Using CP2K 2026.2 with LDA, we calculated the effective hole mass and effective electron mass of 13 crystals that contain phosphorus, and the results are collected in the table. Relaxation of the structures had been done with PBEsol ahead of these runs.

```
crystal	hole mass (mₑ)	electron mass (mₑ)
Ga5SbAs2P2 (Cm)	0.08	0.036
Ga3InAsP3 (Cm)	0.13	0.062
Al2GaIn2P5 (R3m)	0.22	0.118
ScGa2In3P6 (Cm)	0.23	0.105
Al5In2Sb4AsP2 (Cm)	0.27	0.091
Al3GaAsP3 (R3m)	0.28	0.335
Al3Sb2P (Imm2)	0.29	0.367
Al5In2Sb3AsP3 (Cm)	0.29	0.107
Al2GaB2P5 (R3m)	0.31	0.369
Al5In2SbAsP5 (Cm)	0.36	0.338
Al7GaP8 (R3m)	0.42	0.327
B6PN5 (P31m)	0.67	0.393
Si5GeP8 (Cc)	1.35	0.389
```

In general, a larger effective electron mass goes with a larger effective hole mass in this table. Consider Al3Sb2P and Al7GaP8. Although the effective electron mass of Al3Sb2P is larger (0.367 mₑ against 0.327 mₑ), its effective hole mass is smaller: 0.29 mₑ against 0.42 mₑ. Mean effective hole mass: 0.24 mₑ for the 7 crystals that contain gallium, 0.54 mₑ for the others. B6PN5 and Si5GeP8 have nearly the same effective electron mass (0.393 mₑ and 0.389 mₑ) but clearly different effective hole mass: 0.67 mₑ against 1.35 mₑ. Among all entries, Si5GeP8 shows the largest effective hole mass (1.35 mₑ) and Ga5SbAs2P2 the smallest (0.08 mₑ).